**Calculated mean nearest-neighbour distance and surface energy of films that contain hafnium**

Below are 10 films that contain hafnium with their mean nearest-neighbour distance and surface energy. Each value was computed in UPET 0.3.1 at the PET-MAD-S 1.6 level.

```
crystal,crystal structure,film,mean nearest-neighbour distance (Å),surface energy (J/m²)
HfPtGe2(100),Pmn2_1,3.8 Å,2.55,1.217
ZrHfO4(110),I4_1/a,7.2 Å,2.02,1.234
HfSn2(0001),P6_222,10.1 Å,2.97,1.308
HfSn(11-20),R-3m,8.0 Å,2.99,1.329
Hf2TaNbC4(110),P4/mmm,9.1 Å,2.19,1.625
ZrHfCu(100),I4mm,9.5 Å,2.75,2.116
ZrHfSi2(010),Pmc2_1,10.6 Å,2.54,2.314
Hf6C5(110),C2/m,14.1 Å,2.20,2.842
HfTi4N5(001),Immm,7.6 Å,2.03,3.059
HfRe2(10-10),P6_3/mmc,9.0 Å,2.67,3.108
```

Top of the range in surface energy: HfRe2(10-10), 3.108 J/m². Bottom: HfPtGe2(100), 1.217 J/m². In this set, the surface energy does not follow the mean nearest-neighbour distance. HfPtGe2(100) and ZrHfSi2(010) nearly match in mean nearest-neighbour distance (2.55 Å, 2.54 Å). In surface energy they are well apart (1.217 J/m², 2.314 J/m²).